The table below gives the volume per atom, bulk modulus, formation energy and Young's modulus of 9 crystals of space group Cmc2_1. I calculated all values with MACE-MPA-0 in MACE.

| crystal | volume per atom (Å³) | bulk modulus (GPa) | formation energy (eV/atom) | Young's modulus (GPa) |
|---|---|---|---|---|
| Mg3Ge2O7 | 9.865 | 166.0 | -2.30 | 231.63 |
| AlGa2N3 | 11.359 | 162.6 | -0.85 | 255.59 |
| Sc2HfO5 | 13.718 | 155.4 | -3.72 | 176.76 |
| AlIn2N3 | 14.018 | 131.8 | -0.43 | 165.68 |
| ScIn2N3 | 15.573 | 113.1 | -0.53 | 121.12 |
| ZrTa3Si4 | 15.719 | 179.0 | -0.55 | 243.28 |
| Zn3TeO2 | 16.342 | 82.5 | -1.06 | 73.43 |
| Ga3P2N | 17.312 | 66.6 | -0.32 | 98.44 |
| In3SbAs2 | 31.675 | 46.0 | -0.20 | 50.66 |

Where one crystal has a larger volume per atom than another, its Young's modulus is in most cases lower. The tendency does not hold for ZrTa3Si4 and Sc2HfO5. The volume per atom is 15.719 Å³ for ZrTa3Si4 and 13.718 Å³ for Sc2HfO5, so it is larger for ZrTa3Si4, whereas the Young's modulus of ZrTa3Si4 (243.28 GPa) is higher than that of Sc2HfO5 (176.76 GPa).